Data set on crystals that contain tellurium: effective electron mass, effective hole mass and band gap

In the table, 8 crystals that contain tellurium are listed together with their effective electron mass, effective hole mass and band gap, obtained from r2SCAN calculations performed in VASP. These calculations start from structures relaxed with a different method, PBE. The mean atomic mass in the table is not a calculated result but follows from the chemical formula.

| crystal | structure | electron mass (mₑ) | hole mass (mₑ) | mean atomic mass (u) | band gap (eV) |
|---|---|---|---|---|---|
| Cd4Te2SeS | Pm | 0.099 | 0.24 | 101.98 | 0.5 |
| AlBiTeO2 | I4mm | 0.285 | 0.26 | 79.11 | 0.3 |
| CdPb4Te2Se3 | Cm | 0.201 | 0.28 | 143.33 | 0.9 |
| MgZn2CdTe2Se2 | Cmm2 | 0.133 | 0.30 | 85.08 | 1.4 |
| Zn4TeSeS2 | P1 | 0.155 | 0.31 | 66.53 | 1.3 |
| Sc2PbTe4 | Pnma | 0.512 | 0.39 | 115.36 | 0.9 |
| NaCrTeS4 | P2/m | 0.388 | 1.48 | 47.26 | 1.0 |
| Li3TaTe4O12 | P1 | 1.429 | 2.55 | 45.21 | 3.4 |

A broad positive relation between effective electron mass and effective hole mass is observed: a larger effective electron mass mostly goes with a larger effective hole mass. This does not hold for AlBiTeO2 compared with MgZn2CdTe2Se2. With a larger effective electron mass, 0.285 mₑ versus 0.133 mₑ, AlBiTeO2 nonetheless has a smaller effective hole mass, 0.26 mₑ versus 0.30 mₑ. Separating the 4 crystals that contain selenium from the others gives mean effective electron masses of 0.147 mₑ and 0.653 mₑ, respectively. The calculations do not establish that every crystal listed can be made. Some of them are purely hypothetical.